### Outward shift of the neighbours, maximum shift of a host atom and defect formation energy of point defects in crystals that contain selenium

The table lists the outward shift of the neighbours, maximum shift of a host atom and defect formation energy of 8 point defects in crystals that contain selenium. We calculate all values with PET-OMAD-S in UPET.

```
crystal     crystal structure                                               defect  mean outward shift of neighbours (Å)  max. shift of a host atom (Å)  defect formation energy (eV)
MgZn3Se2S2               P3m1  S vacancy (next to 3 Mg and 1 Zn), cell of 31 atoms                                 -0.27                           0.61                          3.80
Bi7AsSe4                 P3m1    As-on-Bi antisite (site 2 of 7), cell of 36 atoms                                 -0.10                           0.16                          0.20
AlGeAsSe               P4/mmm                  As-on-Se antisite, cell of 32 atoms                                 -0.07                           0.08                          0.63
GaInTeSe                    –           Se-on-Te antisite, sheet, cell of 36 atoms                                 -0.03                           0.05                         -0.62
Sn3SeS2                 P-3m1                   Sn-on-S antisite, cell of 24 atoms                                  0.05                           0.12                          1.69
Cd4Se3S                 Pm-3m                   Se-on-S antisite, cell of 32 atoms                                  0.06                           0.06                          0.03
Ga2Cu2Se3S                 C2                          S vacancy, cell of 31 atoms                                  0.11                           0.70                          2.69
Ir3Te4Se4                 P-1    Te-on-Ir antisite (site 1 of 3), cell of 33 atoms                                  0.34                           0.55                          1.74
```

The highest defect formation energy we find is that of the S vacancy in MgZn3Se2S2, 3.80 eV, and the lowest defect formation energy is that of the Se-on-Te antisite in GaInTeSe, -0.62 eV. Most crystals follow one pattern here: the higher the defect formation energy, the larger the maximum shift of a host atom. Compared with the S vacancy in Ga2Cu2Se3S, the S vacancy in MgZn3Se2S2 goes against the trend. It has a higher defect formation energy, 3.80 eV instead of 2.69 eV, and still its maximum shift of a host atom of 0.61 Å is smaller than the 0.70 Å of the S vacancy in Ga2Cu2Se3S. The 4 crystals that contain sulfur have a mean defect formation energy of 2.05 eV, while the others average 0.49 eV.